Calculated longitudinal speed of sound, mean nearest-neighbour distance and density of crystals of space group P3m1 that contain phosphorus

Calculations with r2SCAN in the unnamed plane-wave code supplied the longitudinal speed of sound, mean nearest-neighbour distance and density of the 12 crystals of space group P3m1 that contain phosphorus shown in the table.

\begin{tabular}{lrrr}
\hline
crystal & longitudinal speed of sound (km/s) & mean nearest-neighbour distance (Å) & density (g/cm³) \\
\hline
WPN & 6.73 & 1.84 & 10.293 \\
TaNbMoP3 & 6.81 & 2.50 & 8.325 \\
In6Sb3As2P & 3.91 & 2.69 & 5.457 \\
In2AsP & 4.52 & 2.59 & 5.142 \\
GaIn5SbP5 & 4.64 & 2.54 & 4.846 \\
AlIn2AsP2 & 5.21 & 2.48 & 4.398 \\
Ga3InP4 & 5.81 & 2.38 & 4.307 \\
AlInAsP & 5.34 & 2.48 & 4.243 \\
Al2InAs2P & 5.60 & 2.44 & 4.065 \\
AlB2SbP2 & 7.50 & 2.13 & 3.824 \\
Al4SbAs2P & 5.95 & 2.46 & 3.581 \\
Al3AsPN & 7.11 & 2.16 & 3.157 \\
\hline
\end{tabular}

The longitudinal speed of sound ranges from 3.91 km/s for In6Sb3As2P to 7.50 km/s for AlB2SbP2. On the whole, the mean nearest-neighbour distance falls as the longitudinal speed of sound rises, though the trend admits exceptions. TaNbMoP3 has a higher longitudinal speed of sound than Al2InAs2P (6.81 km/s against 5.60 km/s), yet its mean nearest-neighbour distance is larger, at 2.50 Å against 2.44 Å. A close match in longitudinal speed of sound between WPN (6.73 km/s) and TaNbMoP3 (6.81 km/s) does not extend to the mean nearest-neighbour distance, which is 1.84 Å and 2.50 Å respectively.